## Comparing crystals that contain tellurium by Poisson's ratio and Debye temperature

The table brings together 10 crystals that contain tellurium and their Poisson's ratio and Debye temperature, every figure the result of a calculation with PET-MAD-S 1.6, run in UPET.

```
crystal            Poisson's ratio  elastic Debye temperature (K)
Ag3TeC3S2N3 (Cm)             0.411                            135
Ag3Te2C3SN3 (Cm)             0.402                            134
Hg4TeSe3 (Cm)                0.392                            121
Hg5TeSe4 (I-4m2)             0.371                            136
Cs2HgTeS (Pmc2_1)            0.318                            101
CdPb5Te6 (C2/m)              0.295                            158
Pb6Te3Se2S (Cm)              0.281                            174
Ir3TeSe5 (Cm)                0.281                            265
Hf2Te2HF3 (Fmmm)             0.274                            283
Li3SbTe4 (Cmmm)              0.266                            217
```

A higher Debye temperature tends to go with a lower Poisson's ratio in this table. The trend is not without exceptions. The Debye temperature of Ag3TeC3S2N3 is higher than that of Cs2HgTeS, 135 K compared with 101 K, but the Poisson's ratio of Ag3TeC3S2N3 is higher: 0.411 against 0.318.

For Debye temperature, Hf2Te2HF3 sits at the upper end of the table with 283 K and Cs2HgTeS at the lower end with 101 K. The 3 crystals that contain mercury have a mean Debye temperature of 119 K, against 195 K for the rest.